## Crystals of space group P4/mmm: shear modulus and volume per atom

For 20 crystals of space group P4/mmm, the shear modulus and volume per atom given here were computed at the PET-MAD-S 1.6 level using UPET 0.3.1.

| crystal | shear modulus (GPa) | volume per atom (Å³) |
|---|---|---|
| Cs5ICl4 | 6 | 44.11 |
| Sn2SbI | 10 | 33.02 |
| Cs3Rb2Cl5 | 10 | 33.46 |
| BaAl4Si3 | 21 | 21.40 |
| YH2F | 21 | 19.63 |
| Sn2TeSe | 23 | 30.06 |
| CaSnTe2 | 25 | 32.36 |
| Zn2SnPCl3 | 29 | 21.92 |
| ZnSnTeSe | 29 | 25.46 |
| Ta3Nb | 29 | 18.20 |
| Zr2TiIn | 33 | 21.36 |
| LuGaIn2 | 34 | 21.73 |
| VInPb2O6 | 46 | 13.03 |
| YHfRu2 | 60 | 18.33 |
| TaNbN2 | 74 | 10.70 |
| Ba2InSbO6 | 81 | 14.46 |
| Al2RhRu | 119 | 13.25 |
| ZrMoC2 | 125 | 11.55 |
| MoTeO6 | 128 | 13.60 |
| HfTa3C4 | 148 | 11.40 |

The shear moduli range from 6 GPa for Cs5ICl4 to 148 GPa for HfTa3C4. The shear moduli and volumes per atom broadly run against each other: where the shear modulus is higher, the volume per atom is mostly smaller. The trend does not hold for ZnSnTeSe and YH2F. Although the shear modulus of ZnSnTeSe is higher (29 GPa compared with 21 GPa), its volume per atom of 25.46 Å³ is larger than the 19.63 Å³ of YH2F. A second departure is seen for MoTeO6 relative to TaNbN2: the shear modulus of MoTeO6 is higher, 128 GPa versus 74 GPa, whereas its volume per atom is larger, 13.60 Å³ versus 10.70 Å³. The 3 crystals that contain chlorine have a mean shear modulus of 15 GPa, compared with 59 GPa for the others.